Below are 10 films that contain indium, each with its minimum direct gap and mean nearest-neighbour distance as calculated with PBEsol in GPAW.

| crystal | crystal structure | film | minimum direct gap (eV) | mean nearest-neighbour distance (Å) |
|---|---|---|---|---|
| InBi(110) | zinc blende | 9.5 Å | 0.23 | 2.894 |
| In3SbAsP(010) | Cm | 6.5 Å | 0.75 | 2.601 |
| GaIn3Sb2As2(010) | Cm | 6.6 Å | 0.50 | 2.598 |
| KInS2(110) | I-42d | 10.1 Å | 2.17 | 2.581 |
| Al2InSbAs2(010) | Imm2 | 8.5 Å | 0.85 | 2.527 |
| GaIn2SbAs2(100) | Imm2 | 4.3 Å | 1.50 | 2.522 |
| Ga4InAs5(100) | I-4 | 9.1 Å | 0.90 | 2.518 |
| Ga2InSbAs2(11-20) | P3m1 | 4.2 Å | 1.54 | 2.485 |
| AlInP2(11-20) | R3m | 8.0 Å | 1.69 | 2.389 |
| AlInO3(010) | Cc | 6.1 Å | 2.12 | 1.793 |

Crystals with a larger minimum direct gap mostly have a smaller mean nearest-neighbour distance. KInS2(110) and Ga4InAs5(100) go against this. KInS2(110) has the larger minimum direct gap, 2.17 eV to 0.90 eV, while its mean nearest-neighbour distance of 2.581 Å is larger than the 2.518 Å of Ga4InAs5(100). The minimum direct gap ranges from 0.23 eV for InBi(110) up to 2.17 eV for KInS2(110).